## Values of densities of states near the Fermi level in crystals that contain zirconium

Below are calculated densities of states near the Fermi level for 13 crystals that contain zirconium. The values come from PBE calculations run in GPAW. Before these calculations, all structures were relaxed with LDA. The column for mean atomic mass is derived from the formula alone.

| crystal | structure | mean atomic mass (u) | DOS within 0.2 eV of the Fermi level (states/eV per atom) |
|---|---|---|---|
| ZrTiN2 | P-6m2 | 42 | 0.26 |
| ZrTiSiGe | Pm | 60 | 0.27 |
| ZrHfNi2Si4 | Pm | 62 | 0.27 |
| ZrSi2 | Fddd | 49 | 0.32 |
| Zr2NiPtSi4 | Pm | 69 | 0.35 |
| ZrMoCN | P3m1 | 53 | 0.38 |
| Zr2HfTiSi4 | Pmm2 | 65 | 0.41 |
| ZrTi3Si4 | Pmm2 | 43 | 0.45 |
| ZrTiN | Pmn2_1 | 51 | 0.50 |
| Mg3Zr3Tl2 | Amm2 | 94 | 0.75 |
| ZrZnIr4 | F-43m | 154 | 0.78 |
| ZrRu2MoN2 | P4mm | 70 | 0.78 |
| ZrV2W3 | Cmmm | 124 | 0.91 |

ZrV2W3 has the highest density of states near the Fermi level in the table (0.91 states/eV per atom), and ZrTiN2 has the lowest density of states near the Fermi level (0.26 states/eV per atom). Crystals with a higher density of states near the Fermi level tend to have a higher mean atomic mass as well. ZrTi3Si4 and ZrHfNi2Si4 do not follow this: ZrTi3Si4 has the higher density of states near the Fermi level (0.45 states/eV per atom against 0.27 states/eV per atom), but its mean atomic mass is lower (43 u against 62 u). ZrTiN and Zr2NiPtSi4 also depart from the trend. The density of states near the Fermi level of ZrTiN is higher, 0.50 states/eV per atom compared with 0.35 states/eV per atom, but its mean atomic mass of 51 u is lower than the 69 u of Zr2NiPtSi4. Of the entries, 6 contain silicon. Their mean density of states near the Fermi level is 0.34 states/eV per atom, compared with 0.62 states/eV per atom for the remainder.